### Crystals with the fluorite structure: calculated band gap, lattice parameter a and electronic permittivity

Calculations with LDA in VASP 6.6.1 supply the band gap, lattice parameter a and electronic permittivity of 10 crystals with the fluorite structure, and the table collects the results.

| crystal | band gap (eV) | a (Å) | electronic relative permittivity |
|---|---|---|---|
| ZrO2 | 3.3 | 5.033 | 5.8 |
| SiO2 | 1.8 | 4.519 | 4.2 |
| SnF2 | 3.1 | 5.719 | 3.9 |
| GeF2 | 3.7 | 5.379 | 3.9 |
| PbF2 | 4.2 | 5.812 | 3.5 |
| BaCl2 | 5.3 | 7.165 | 3.1 |
| CdF2 | 3.0 | 5.315 | 2.9 |
| CaF2 | 7.4 | 5.318 | 2.4 |
| SrF2 | 6.9 | 5.676 | 2.3 |
| MgF2 | 6.5 | 4.847 | 2.1 |

Of all the crystals in the table, CaF2 has the largest band gap, at 7.4 eV, whereas SiO2 has the smallest band gap, at 1.8 eV. If we order the crystals by band gap, we see that those with a larger band gap mostly have a lower electronic permittivity, though not in every case. A counterexample is provided by GeF2, whose band gap of 3.7 eV is larger than the 3.0 eV of CdF2, while its electronic permittivity (3.9) is nevertheless higher than the 2.9 of CdF2. Along GeF2 3.7 eV, SnF2 3.1 eV, PbF2 4.2 eV, where only one element changes down its group, the band gap changes direction along the way rather than moving steadily.